**Table of minimum direct gap, effective electron mass, volume per atom and effective hole mass for crystals of three elements**

The table lists the minimum direct gap, effective electron mass, volume per atom and effective hole mass of 9 crystals of three elements, calculated with rev-vdW-DF2 in CP2K 2026.2.

<table>
<tr><th>crystal</th><th>structure</th><th>minimum direct gap (eV)</th><th>electron mass (mₑ)</th><th>volume per atom (Å³)</th><th>hole mass (mₑ)</th></tr>
<tr><td>Ga2InP3</td><td>I-4m2</td><td>0.84</td><td>0.07</td><td>22.6</td><td>0.1</td></tr>
<tr><td>Cd2SeS</td><td>P-4m2</td><td>0.57</td><td>0.07</td><td>27.7</td><td>0.2</td></tr>
<tr><td>Zn2TeS</td><td>P-4m2</td><td>0.71</td><td>0.10</td><td>24.6</td><td>0.2</td></tr>
<tr><td>InBN2</td><td>R3m</td><td>0.33</td><td>0.11</td><td>10.8</td><td>0.2</td></tr>
<tr><td>Ca3Te2Se</td><td>P-6m2</td><td>2.52</td><td>0.45</td><td>30.4</td><td>0.4</td></tr>
<tr><td>Hg2IF</td><td>I4mm</td><td>2.36</td><td>0.64</td><td>30.3</td><td>0.6</td></tr>
<tr><td>WMoS4</td><td>P-6m2</td><td>1.52</td><td>0.60</td><td>17.9</td><td>0.7</td></tr>
<tr><td>Si3GeO8</td><td>Cmmm</td><td>3.49</td><td>0.39</td><td>8.4</td><td>1.3</td></tr>
<tr><td>Rb4HgP2</td><td>R-3m</td><td>0.78</td><td>0.26</td><td>40.0</td><td>1.9</td></tr>
</table>

Minimum direct gap and effective electron mass mostly rise together: a larger minimum direct gap usually means a larger effective electron mass. Ga2InP3 and InBN2 are an exception. With 0.84 eV against 0.33 eV, Ga2InP3 has the larger minimum direct gap, yet its effective electron mass of 0.07 mₑ is smaller than the 0.11 mₑ of InBN2.